Calculated values of the change in volume per atom and distance to the site's neighbours are reported for 6 tungsten-doped crystals that contain oxygen. All calculations were performed with the chgnet package at the CHGNet 0.3.0+D3(BJ) level.

| crystal | crystal structure | defect | change in volume (%) | mean distance to neighbours (Å) |
|---|---|---|---|---|
| ScTaO4 | I4_1md | W-doped, cell of 36 atoms | 0.0 | 2.01 |
| InGaZnO4 | R3m | W-doped, cell of 28 atoms | 3.1 | 2.07 |
| KNbO3 | Pm | W-doped, +2.25% biaxial strain in the (001) plane, cell of 30 atoms | -1.5 | 1.97 |
| Li2TaNbO6 | R3 | W-doped, cell of 40 atoms | -0.5 | 1.96 |
| ScAl2InO6 | R3 | W-doped, cell of 40 atoms | 0.4 | 2.16 |
| Li2NbBiO6 | R-3 | W-doped, cell of 40 atoms | -0.4 | 1.96 |

A broad positive correlation between change in volume per atom and distance to the site's neighbours is observed, with a larger change in volume per atom mostly going together with a larger distance to the site's neighbours. This tendency is not followed by W-doped Li2NbBiO6 and W-doped KNbO3. Although the change in volume per atom of W-doped Li2NbBiO6 is larger (-0.4 % against -1.5 %), its distance to the site's neighbours of 1.96 Å is smaller than the 1.97 Å of W-doped KNbO3. A mean distance to the site's neighbours of 1.96 Å is found for the 3 crystals that contain niobium, and of 2.08 Å for the others.